We calculated the distance to the site's neighbours, substitution energy and maximum atomic spin moment of 10 point defects in crystals that contain oxygen with PBEsol in VASP and list the results below.

| crystal | crystal structure | defect | mean distance to neighbours (Å) | substitution energy (eV) | max. spin moment of an atom (μB) |
|---|---|---|---|---|---|
| TiSiO4 | F-43m | Sb-doped, cell of 24 atoms | 1.9742 | 6.18 | 0.2 |
| Li3ClO | Pm-3m | N-doped, cell of 40 atoms | 1.9806 | 6.08 | 0.5 |
| HfTiO4 | I-4m2 | Ga-doped, −1.6% biaxial strain in the (001) plane, cell of 30 atoms | 1.9783 | 6.00 | 0.1 |
| CaSiO3 | P-1 | Ga-doped, cell of 30 atoms | 1.8199 | 5.89 | 0.2 |
| ZrO2 | P4_2/nmc | H-doped, cell of 24 atoms | 2.0268 | 5.55 | 0.2 |
| HfZn2O4 | spinel | N-doped, cell of 28 atoms | 2.0415 | 4.88 | 0.3 |
| MgH2O2 | – | Li-doped, sheet, cell of 35 atoms | 2.1415 | 4.32 | 0.1 |
| La2O3 | P-3m1 | Sr-doped, cell of 30 atoms | 2.6037 | 3.74 | 0.1 |
| MgZnO2 | P3m1 | Mn-doped, +3% biaxial strain in the (0001) plane, cell of 36 atoms | 2.0404 | 0.46 | 4.3 |
| BaO2 | I4/mmm | Lu-doped, cell of 24 atoms | 2.5251 | −0.84 | 0.4 |

Crystals with a higher substitution energy tend to have a smaller distance to the site's neighbours. One departure from this trend concerns N-doped Li3ClO and Ga-doped CaSiO3. Although the substitution energy of N-doped Li3ClO is higher (6.08 eV versus 5.89 eV), its distance to the site's neighbours is larger (1.9806 Å versus 1.8199 Å). At the top of the substitution energy scale stands Sb-doped TiSiO4 with 6.18 eV, at the bottom Lu-doped BaO2 with −0.84 eV. The defects are neutral, and their energies refer to atoms exchanged with the pure elements.